# Crystals that contain silicon: calculated Young's modulus and density

For 10 crystals that contain silicon, we calculated the Young's modulus and density with MACE-MPA-0, using MACE. The results are given below.

| crystal | structure | Young's modulus (GPa) | density (g/cm³) |
|---|---|---|---|
| ZrTaSi2 | Pmmm | 145.24 | 8.10 |
| Zr3Co3SiGe2 | P-6 | 208.02 | 7.46 |
| VFeSi2 | P2_1 | 203.68 | 5.65 |
| CoPd3Si8 | Pmmm | 38.06 | 5.41 |
| Hf2Ti4SiGeO16 | I222 | 156.91 | 5.29 |
| Lu2Si3O9 | P6_3/mcm | 133.59 | 5.26 |
| Si3Ge2SnC2 | Cm | 90.10 | 4.77 |
| Si2Ge3Sn | Cm | 77.39 | 4.54 |
| Si3N4 | I-43d | 383.10 | 3.41 |
| Si3GeC | R3m | 104.72 | 3.36 |

No systematic trend connects the Young's modulus with the density in the table. The density spans from 3.36 g/cm³ for Si3GeC to 8.10 g/cm³ for ZrTaSi2. Calculations of this kind do not show whether all of these crystals can be made, and some exist only on paper.